### Calculated density and minimum direct gap for crystals of space group P2_1/m

Listed here are 8 crystals of space group P2_1/m with their density and minimum direct gap. These are calculated values, obtained with r2SCAN in VASP 6.6.1, not measurements.

```
crystal,density (g/cm³),minimum direct gap (eV)
HfSi2N4,5.647,2.759
Sc3InN4,5.390,1.294
Sc3GaN4,4.925,0.945
Sc3AlN4,4.232,0.659
KIO3,3.685,3.587
Sc3BN4,3.647,0.898
TaNbS5,3.557,1.235
KClO3,2.413,6.009
```

For these crystals the minimum direct gap and the density appear unrelated, at least in any way that is clear from the table.